Lattice parameter a, maximum zone-centre phonon frequency without LO shift and density of crystals of space group Pmm2

Here are 7 crystals of space group Pmm2, each with its lattice parameter a, maximum zone-centre phonon frequency without LO shift and density as calculated with PBE+D3(BJ) in SIESTA.

<table>
<tr><th>crystal</th><th>a (Å)</th><th>max. phonon at Γ, no LO shift (cm⁻¹)</th><th>density (g/cm³)</th></tr>
<tr><td>CdHgTeSe</td><td>4.5215</td><td>180.7</td><td>6.71</td></tr>
<tr><td>MgHgTeSe</td><td>4.5160</td><td>290.4</td><td>5.79</td></tr>
<tr><td>MgZn3Se4</td><td>4.0871</td><td>320.2</td><td>4.61</td></tr>
<tr><td>MgZn2HgSe4</td><td>4.1430</td><td>325.1</td><td>5.59</td></tr>
<tr><td>CaMgAsI</td><td>4.5100</td><td>339.5</td><td>3.07</td></tr>
<tr><td>ZnSn3O4</td><td>3.8383</td><td>517.1</td><td>5.72</td></tr>
<tr><td>Si3PbC4</td><td>3.2276</td><td>851.4</td><td>5.83</td></tr>
</table>

Sorting by density leaves the maximum zone-centre phonon frequency without LO shift scattered without a visible pattern.

These calculations do not show whether all of these crystals can be made. Some of them exist only on paper.